## Density and volume per atom of crystals of space group Fm-3m

This covers 13 crystals of space group Fm-3m. For each one the table gives density and volume per atom, calculated with PBE+D3(BJ) in VASP.

| crystal | density (g/cm³) | volume per atom (Å³) |
|---|---|---|
| CsRe3 | 16.4 | 17.5 |
| RbRe3 | 16.0 | 16.7 |
| Cs2SnI6 | 4.8 | 43.8 |
| LiY3 | 4.0 | 28.1 |
| SiH8N2F6 | 2.2 | 8.1 |
| SnTe3 | 8.0 | 26.1 |
| BiF3 | 9.3 | 11.8 |
| K2LiAlH6 | 1.7 | 11.3 |
| KRe3 | 15.5 | 16.0 |
| GaSb3 | 7.5 | 24.2 |
| AlNi3 | 7.7 | 11.0 |
| Li3Bi | 5.5 | 17.3 |
| Ti3Al | 4.5 | 15.9 |

Sorting by volume per atom doesn't put the densities in any clear order. Density is the mean atomic mass divided by the volume per atom. With mass in u and volume in Å³, multiply by 1.6605 to get g/cm³.